# The minimum direct gaps of crystals of three elements

Calculations with TPSS in VASP 6.6.1 gave the minimum direct gaps of 15 crystals of three elements. The table below shows the results. All structures were first relaxed with rev-vdW-DF2. The values were then calculated on these structures. The mean atomic mass is not a calculated result. It follows from the chemical formula.

```
crystal    structure  minimum direct gap (eV)  mean atomic mass (u)
Bi2Te2Se        R-3m                     0.15                   150
TlAuI4        P2_1/c                     0.20                   151
Ge2Sb2Te5      P-3m1                     0.37                   114
ZnSnTe2          R3m                     0.62                   110
MoSeS          P-6m2                     0.83                    69
SeSI4           Cmmm                     0.88                   103
WMoTe4         P-6m2                     0.93                   132
MoTeSe         P-3m1                     1.23                   101
MoTeSe        P6_3mc                     1.25                   101
WTeSe         P6_3mc                     1.31                   130
WMoS4           Pmma                     1.51                    68
Tl2ICl          Amm2                     1.73                   143
B6AsN5           R32                     1.74                    17
B6PN5            R32                     2.06                    14
AlBN2          P-6m2                     2.44                    16
```

The minimum direct gap and the mean atomic mass tend to move in opposite directions. A larger minimum direct gap usually goes with a lower mean atomic mass. Tl2ICl goes against this tendency when set beside MoSeS. Its minimum direct gap is larger (1.73 eV against 0.83 eV). Its mean atomic mass is higher (143 u against 69 u).

Averaged over the 3 crystals that contain boron, the minimum direct gap is 2.08 eV. Averaged over the others, it is 0.92 eV. The minimum direct gap ranges from 0.15 eV for Bi2Te2Se to 2.44 eV for AlBN2. The minimum direct gap of Tl2ICl and B6AsN5 is nearly the same (1.73 eV and 1.74 eV). Their mean atomic mass values, 143 u and 17 u, are clearly apart.